For 16 crystals that contain iridium, the volume per atom and formation energy were computed at the PET-OMat-S level in UPET and are listed here. We did not compute the mean atomic mass. It was obtained from the chemical formula.

| crystal | structure | volume per atom (Å³) | formation energy (eV/atom) | mean atomic mass (u) |
|---|---|---|---|---|
| Al6Ir | I4/mmm | 15.8 | -0.26 | 51 |
| Al6CuIr | P-6m2 | 15.7 | -0.30 | 52 |
| Mn2CoIrGe2 | P-6m2 | 13.6 | -0.19 | 84 |
| Cu5Ir | R-3m | 13.4 | 0.39 | 85 |
| Ni3Ir | R-3m | 12.1 | 0.06 | 92 |
| Ni3Cu3Ir2 | P2/c | 12.4 | 0.08 | 94 |
| Mn3AuIrMo3 | Pm | 13.8 | 0.02 | 105 |
| AlIr | CsCl type | 13.7 | -0.95 | 110 |
| NiIr | P-3m1 | 13.0 | 0.09 | 125 |
| Ti4CoIr7 | C2/m | 15.6 | -0.41 | 133 |
| Pt2Ir2SiGe | P3m1 | 15.7 | -0.32 | 146 |
| IrRu | P4/mmm | 14.1 | -0.02 | 147 |
| La2Ir2I | P6_3/mmc | 29.5 | -1.05 | 158 |
| CoIr3 | Cu3Au type | 13.6 | 0.04 | 159 |
| RhIr3 | C2/m | 14.4 | -0.02 | 170 |
| LaIr2 | cubic Laves | 19.3 | -0.73 | 174 |

In most cases, the crystals with the higher formation energy showed the smaller volume per atom. Comparing Al6Ir with AlIr gave an exception. Al6Ir had a higher formation energy, -0.26 eV/atom against -0.95 eV/atom, and still a volume per atom that was larger, 15.8 Å³ against 13.7 Å³. The largest volume per atom in the table was found for La2Ir2I, at 29.5 Å³. The smallest volume per atom was that of Ni3Ir, at 12.1 Å³.